### Crystals that contain chromium, formation energy, elastic constant C11, elastic constant C12 and shear modulus

The table holds 17 crystals that contain chromium with their formation energy, elastic constant C11, elastic constant C12 and shear modulus, all calculated with MACE-MPA-0 using MACE 0.3.16.

| crystal | structure | formation energy (eV/atom) | C11 (GPa) | C12 (GPa) | shear modulus (GPa) |
|---|---|---|---|---|---|
| Cr2WMoN4 | P3m1 | −0.379 | 578.00 | 265.8 | 172 |
| CrMoCN | P3m1 | −0.208 | 518.56 | 235.2 | 146 |
| TaNb2CrN4 | R-3m | −0.806 | 381.57 | 228.9 | 53 |
| Zr2HfCrN4 | P4mm | −1.416 | 408.41 | 189.9 | 114 |
| Cr2N | P-31m | −0.423 | 378.38 | 186.5 | 111 |
| Hf4CrN5 | I4/m | −1.527 | 383.60 | 167.0 | 107 |
| CrFe2CoNi8 | P4/mmm | −0.039 | 297.32 | 157.3 | 106 |
| Zr3CrN4 | R-3m | −1.375 | 393.21 | 155.8 | 115 |
| Cr6IrRuN2 | P4/mmm | −0.260 | 431.97 | 150.4 | 109 |
| Cr3Co3Ge2 | P-6m2 | −0.012 | 258.62 | 148.1 | 60 |
| Cr6SiAs | Pm-3 | −0.211 | 401.33 | 134.4 | 123 |
| TiCr3Si4 | R3 | −0.375 | 281.90 | 122.3 | 84 |
| LiCrRu2 | Heusler | 0.109 | 244.33 | 119.5 | 69 |
| Cr2Fe2C | P4/mmm | 0.117 | 358.02 | 113.3 | 107 |
| Cr3Fe3Sn2 | P-6m2 | 0.201 | 209.78 | 100.5 | 53 |
| ZnCr2Ni3 | P4/mmm | −0.024 | 273.89 | 63.3 | 88 |
| Cr2FeSnC | P4/mmm | 0.043 | 265.66 | 32.0 | 84 |

The formation energy runs from −1.527 eV/atom for Hf4CrN5 up to 0.201 eV/atom for Cr3Fe3Sn2. Crystals with a higher elastic constant C12 mostly have a lower formation energy, though not in every case. One exception is CrMoCN: its elastic constant C12 is higher than that of Zr3CrN4 (235.2 GPa against 155.8 GPa), yet its formation energy is higher (−0.208 eV/atom against −1.375 eV/atom). I split the table: the 8 crystals that contain nitrogen average −0.799 eV/atom in formation energy, the remaining ones −0.021 eV/atom. Similar elastic constant C12, different formation energy: CrFe2CoNi8 has 157.3 GPa and −0.039 eV/atom, Zr3CrN4 has 155.8 GPa and −1.375 eV/atom.